# Worked example: degree of spin polarisation near the Fermi level and density of crystals that contain titanium

For this exercise we take 13 crystals that contain titanium and tabulate their degree of spin polarisation near the Fermi level and density, values that were calculated with PBEsol using VASP. Note that the column for the mean atomic mass comes from the formula alone and not from the calculations.

| crystal | structure | degree of spin polarisation (%) | density (g/cm³) | mean atomic mass (u) |
|---|---|---|---|---|
| ScTi2BiO6 | P4/mmm | 13.55 | 6.4 | 45 |
| TiCo3Pt3Mo | P-4m2 | 17.49 | 14.3 | 113 |
| YTiO3 | P6_3/mmc | 44.28 | 4.9 | 37 |
| La2TiCuO6 | Fm-3m | 95.06 | 6.8 | 49 |
| Sr2TiCrO6 | P4/mmm | 96.14 | 5.4 | 37 |
| Ba2TiRuO6 | Pmm2 | 9.34 | 6.9 | 52 |
| ZrTi2PbO6 | I-42m | 29.20 | 7.1 | 49 |
| TiCuMo | half-Heusler | 6.21 | 6.7 | 69 |
| Ti2CoCu | P4mm | 23.80 | 6.8 | 55 |
| TiGaO3 | R3c | 96.59 | 5.4 | 33 |
| Ti3AlCo4 | Im-3m | 23.47 | 6.9 | 51 |
| TiCo2Pt2Ge | P-6m2 | 15.58 | 12.7 | 105 |
| Ti3MnS6 | R-3 | 22.68 | 4.0 | 39 |

Broadly speaking, the crystals with a higher mean atomic mass are those with a lower degree of spin polarisation near the Fermi level, though the link is a tendency rather than a rule. One exception is Ti2CoCu compared with ScTi2BiO6. Its mean atomic mass of 55 u exceeds the 45 u of ScTi2BiO6, while its degree of spin polarisation near the Fermi level of 23.80 % is higher than the 13.55 % of ScTi2BiO6.

We should add that calculations like these do not establish that all of the crystals can be made. Some of them exist only on paper.